This page collects calculated densities for 14 crystals of space group P-3m1. The calculations used r2SCAN in GPAW. The mean atomic mass follows directly from each formula.

| crystal | mean atomic mass (u) | density (g/cm³) |
|---|---|---|
| IrRu | 146.6 | 17.50 |
| PtSb2 | 146.2 | 10.19 |
| SrHg2As2 | 127.7 | 8.02 |
| Hf3SnC2 | 113.0 | 10.24 |
| Fe3Co2Pt | 80.1 | 10.62 |
| Cs2PtF6 | 63.9 | 5.69 |
| Nb2CN | 53.0 | 8.07 |
| SiGe | 50.4 | 3.90 |
| AlGaIn2O4 | 48.8 | 6.61 |
| K2PtF6 | 43.0 | 4.89 |
| CaBe2As2 | 41.6 | 3.89 |
| Al3Ni2 | 39.7 | 4.86 |
| MgZn2O3 | 33.8 | 5.86 |
| Si2C | 22.7 | 2.46 |

The highest density in the table belongs to IrRu, at 17.50 g/cm³. The lowest belongs to Si2C, at 2.46 g/cm³. On the whole, the density is higher in crystals whose mean atomic mass is higher.

An example against the trend: SiGe has a mean atomic mass of 50.4 u, MgZn2O3 one of 33.8 u. The density of SiGe is 3.90 g/cm³, which is lower than 5.86 g/cm³ for MgZn2O3. The atoms of SiGe are heavier than those of MgZn2O3. Even so, SiGe is less dense. Each atom of SiGe takes up 21.4 Å³, while each atom of MgZn2O3 takes up 9.6 Å³. The larger volume per atom fully accounts for the lower density. PtSb2 and Fe3Co2Pt are another exception. PtSb2 has the higher mean atomic mass, with 146.2 u against 80.1 u. Yet its density is lower, with 10.19 g/cm³ against 10.62 g/cm³. Density is the mean atomic mass divided by the volume per atom. For PtSb2, the mean atomic mass is larger than for Fe3Co2Pt. But the volume per atom is also larger: 23.8 Å³ against 12.5 Å³. That difference in volume is why PtSb2 ends up less dense. Compare IrRu and PtSb2. The mean atomic mass is almost equal (146.6 u and 146.2 u). The density is clearly different (17.50 g/cm³ and 10.19 g/cm³).